Density and mean nearest-neighbour distance of crystals that contain platinum from calculation

The table lists 10 crystals that contain platinum with their density and mean nearest-neighbour distance, calculated with r2SCAN in the unnamed plane-wave code. Unlike the other columns, the mean atomic mass comes directly from the formula, not from the calculations.

| crystal | structure | density (g/cm³) | mean nearest-neighbour distance (Å) | mean atomic mass (u) |
|---|---|---|---|---|
| HfPt3 | P6_3/mmc | 19.706 | 2.812 | 190.93 |
| Pt2SiGe | Pmma | 13.326 | 2.466 | 122.72 |
| YGaPt2 | P6_3/mmc | 12.218 | 2.700 | 137.20 |
| NbCu2Pt | P4/mmm | 11.958 | 2.659 | 103.77 |
| NiPt7Si7Ge | Pm | 11.815 | 2.391 | 105.84 |
| Ag2Pt | antifluorite | 11.389 | 2.689 | 136.94 |
| Zn2Cd4PdPt | Pmm2 | 10.606 | 2.786 | 110.24 |
| ZrPtP2 | P4/nmm | 8.949 | 2.620 | 87.06 |
| Sr2TiPtO6 | I4/m | 7.061 | 2.083 | 51.42 |
| Na2PtC2 | P-3m1 | 4.870 | 1.957 | 53.02 |

Comparing any two crystals, the one with the larger mean nearest-neighbour distance usually has the higher mean atomic mass too. NbCu2Pt and Pt2SiGe go against this tendency: NbCu2Pt has the larger mean nearest-neighbour distance (2.659 Å against 2.466 Å), yet its mean atomic mass, 103.77 u, is lower than that of Pt2SiGe, 122.72 u. Not all of these crystals have been made, and calculations like these cannot show whether they can be.